The following table collects calculated mean nearest-neighbour distance and band gap for 8 crystals of space group R-3m that contain nitrogen. We obtain them with r2SCAN in GPAW.

| crystal | mean nearest-neighbour distance (Å) | band gap (eV) |
|---|---|---|
| KN3 | 1.590 | 4.725 |
| NaN3 | 1.502 | 4.498 |
| RbN3 | 1.633 | 4.469 |
| SrCN2 | 1.580 | 3.570 |
| GaAlN2 | 2.056 | 2.930 |
| TiVN2 | 2.085 | 0.000 |
| B13N2 | 1.597 | 0.000 |
| ZrNbN2 | 2.243 | 0.000 |

In most cases, a crystal with a larger mean nearest-neighbour distance shows a smaller band gap. The tendency does not hold for GaAlN2 and B13N2. Although GaAlN2 has a larger mean nearest-neighbour distance (2.056 Å against 1.597 Å), its band gap is larger than that of B13N2 (2.930 eV against 0.000 eV).